## Crystals of space group P6_3mc that contain nitrogen: density and elastic constant C44

The table lists density and elastic constant C44 for 10 crystals of space group P6_3mc that contain nitrogen, calculated with PBEsol in VASP. Unlike the other columns, the mean atomic mass is fixed by the formula alone.

```
crystal  density (g/cm³)  C44 (GPa)  mean atomic mass (u)
CuSeCN              3.64       8.44                 42.13
CuTeCN              3.95       7.57                 54.29
LiRuN               5.46      22.48                 40.67
LiFeN               4.06      24.39                 25.60
LiCSN               1.33       3.31                 16.25
MoN                 9.28     292.28                 54.98
AlIn2N3             6.00      54.58                 49.77
Ga4SbN3             6.18      55.22                 55.33
Y2AlN3              4.46      53.21                 41.14
NaSnN               4.97      15.34                 51.90
```

Crystals with a higher density tend to have a higher elastic constant C44. Not every pair fits. Although the density of LiRuN is higher than that of Y2AlN3 (5.46 g/cm³, 4.46 g/cm³), its elastic constant C44, 22.48 GPa, is lower than the 53.21 GPa of Y2AlN3. The highest elastic constant C44 belongs to MoN, at 292.28 GPa, and the lowest elastic constant C44 to LiCSN, at 3.31 GPa. Whether each of these crystals can actually be made is not settled by such calculations, and some are purely hypothetical.